# Calculated minimum direct gap and volume per atom for crystals that contain antimony

We calculated minimum direct gap and volume per atom for 12 crystals that contain antimony with rSCAN, using VASP. The table gives the results.

| crystal | minimum direct gap (eV) | volume per atom (Å³) |
|---|---|---|
| Ta3SbN4O4 (Cm) | 2.85 | 13.5 |
| B2SbAs (P-4m2) | 1.03 | 15.9 |
| B2SbAs (R3m) | 1.27 | 15.9 |
| Ba2LaSbO6 (R-3) | 4.87 | 16.1 |
| AlSbAsN (R3m) | 1.02 | 20.5 |
| YPtSb (half-Heusler) | 0.45 | 23.8 |
| Na3SbSe4 (I-43m) | 1.40 | 26.2 |
| Na3Sb (P6_3/mmc) | 0.88 | 29.1 |
| AlGa2Sb3 (I-4m2) | 0.72 | 29.1 |
| GaAlSb2 (R3m) | 0.62 | 29.2 |
| AlGaInSb3 (P3m1) | 0.16 | 31.2 |
| NaSnSb (P6_3mc) | 0.49 | 32.0 |

The volume per atom is largest for NaSnSb, at 32.0 Å³, and smallest for Ta3SbN4O4, at 13.5 Å³. Crystals with a larger volume per atom mostly have a smaller minimum direct gap.

One exception is Na3Sb compared with YPtSb: its volume per atom is larger (29.1 Å³ against 23.8 Å³), but its minimum direct gap is larger (0.88 eV against 0.45 eV). Of the crystals listed, 3 contain gallium. Their mean volume per atom is 29.8 Å³, compared with 21.4 Å³ for the others.

Whether every crystal listed here can be made is not settled by these calculations. Some are known only on paper.